### Comparing band gap and effective electron mass in crystals that contain aluminium

Using VASP with PBE, the band gap and effective electron mass were calculated for 9 crystals that contain aluminium. The table below shows what came out. Unlike the other columns, the mean atomic mass needs no calculation of this kind. We can work it out from the formula alone.

\begin{tabular}{lrrr}
\hline
crystal & band gap (eV) & mean atomic mass (u) & electron mass (mₑ) \\
\hline
Sc4AlGa3N8 (Pm) & 2.643 & 33.0 & 0.350 \\
Al2GaIn5As2P6 (Cm) & 0.408 & 64.6 & 0.056 \\
AlGaH6 (Imma) & 1.139 & 12.8 & 0.381 \\
NaLiAl2O4 (Pc) & 4.067 & 18.5 & 0.445 \\
AlIn3B2N6 (P31m) & 0.767 & 39.8 & 0.148 \\
Al2Te3 (R3) & 0.597 & 87.4 & 0.157 \\
AlInTeS (C2) & 0.535 & 75.4 & 0.448 \\
Sc5AlN6 (R3) & 0.806 & 28.0 & 0.494 \\
Al3GaB2P6 (Cm) & 0.708 & 29.8 & 0.338 \\
\hline
\end{tabular}

Of all the crystals in the table, NaLiAl2O4 has the largest band gap, at 4.067 eV, and Al2GaIn5As2P6 has the smallest band gap, at 0.408 eV. In this table, a higher mean atomic mass mostly comes with a smaller band gap. We should read this as a tendency, since not every pair of crystals follows it. One exception is given by Sc4AlGa3N8 and Sc5AlN6, with values of mean atomic mass of 33.0 u and 28.0 u and values of band gap of 2.643 eV and 0.806 eV. Here the crystal with the higher mean atomic mass, Sc4AlGa3N8, has the larger band gap. If we pick out the 3 crystals that contain indium, their mean band gap comes to 0.570 eV. The others have a mean band gap of 1.660 eV.